Below are calculated values of the in-plane Young's modulus and mean nearest-neighbour distance for 9 single layers that contain selenium. The method throughout was PBEsol, run in the unnamed plane-wave code.

| crystal | in-plane Young's modulus (N/m) | mean nearest-neighbour distance (Å) |
|---|---|---|
| Sn2Pb2Se3S | 52 | 2.69 |
| Sn3SeS5 | 68 | 2.58 |
| Ga3In3Te3SeS2 | 51 | 2.57 |
| HfTiSe4 | 68 | 2.57 |
| GaIn3Se4 | 54 | 2.57 |
| Mo4Te4Se3S | 103 | 2.54 |
| TiSe2 | 62 | 2.53 |
| Ga3In3TeSe2S3 | 62 | 2.51 |
| Pd2TeSe | 22 | 2.50 |

The largest mean nearest-neighbour distance in the table belongs to Sn2Pb2Se3S (2.69 Å), and the smallest to Pd2TeSe (2.50 Å). Mean nearest-neighbour distance and in-plane Young's modulus do not appear to be connected in any clear way across these crystals.